This section treats 7 point defects in crystals that contain germanium. The table gives their gap between filled and empty levels and maximum atomic spin moment, each computed with r2SCAN in GPAW.

| crystal | crystal structure | defect | gap between filled and empty levels (eV) | max. spin moment of an atom (μB) |
|---|---|---|---|---|
| Si7Ge | P-4m2 | Co-doped, cell of 32 atoms | 0.000 | 0.945 |
| GeSn3O8 | Immm | Sn vacancy (site 2 of 2), cell of 23 atoms | 0.083 | 0.505 |
| MgGeN2 | R-3m | Ag-doped, cell of 28 atoms | 0.000 | 0.271 |
| GeC | P3m1 | 20% Sb | 0.727 | 0.269 |
| SiGe2Sn3N8 | Pm | 12.5% C | 0.622 | 0.266 |
| Si3Ge3N8 | C2 | Sb-doped, cell of 28 atoms | 0.247 | 0.171 |
| GeO2 | P4_12_12 | Ag-doped, cell of 24 atoms | 0.000 | 0.139 |

In this table the gap between filled and empty levels and the maximum atomic spin moment show no clear relation.